# Results of a calculation of maximum gap near the Fermi level and substitution energy for point defects in crystals that contain indium

The following table gives calculated values of maximum gap near the Fermi level and substitution energy for 13 point defects in crystals that contain indium. The calculations were carried out in VASP 6.6.1 at the PBE level.

| crystal | crystal structure | defect | max. gap near the Fermi level (eV) | substitution energy (eV) |
|---|---|---|---|---|
| Cs2NaInF6 | Fm-3m | K-doped, cell of 40 atoms | 5.321 | 0.059 |
| ScAl2InO6 | R3 | W-doped, cell of 40 atoms | 3.172 | 7.145 |
| AlInO3 | P6_3/mmc | Ge-doped, cell of 30 atoms | 1.555 | 4.899 |
| GaInCdSe4 | I-4 | Zn-doped, cell of 35 atoms | 1.091 | 1.080 |
| AlGaInN3 | Cm | Cd-doped, cell of 36 atoms | 0.997 | 2.133 |
| ScAlIn2N4 | P2/m | Sn-doped, −1% biaxial strain in the (001) plane, cell of 32 atoms | 0.879 | 0.919 |
| Al4In3As2P5 | Cm | Sb-doped, cell of 28 atoms | 0.809 | 0.799 |
| ScInN2 | P-3m1 | Ge-doped, cell of 36 atoms | 0.686 | 0.605 |
| InAlN2 | P3m1 | Cd-doped, cell of 36 atoms | 0.656 | 4.378 |
| GaInS3 | Cm | Sn-doped, cell of 30 atoms | 0.629 | 1.006 |
| YScInN3 | I4mm | Ti-doped, cell of 30 atoms | 0.613 | 1.046 |
| Ga2InAsP2 | I-4m2 | S-doped, cell of 30 atoms | 0.514 | 0.337 |
| Sc2InN3 | I4/mmm | C-doped, cell of 30 atoms | 0.268 | 3.169 |

Across this table, the maximum gap near the Fermi level and the substitution energy show no clear relation to each other. Splitting the table into the 6 crystals that contain aluminium and the rest, we obtain mean substitution energy values of 3.379 eV and 1.043 eV, respectively. The calculated substitution energy reaches its largest value for W-doped ScAl2InO6, namely 7.145 eV, and its smallest for K-doped Cs2NaInF6, namely 0.059 eV. Energies of the defects are given for neutral defects and for exchange of atoms with the pure elements.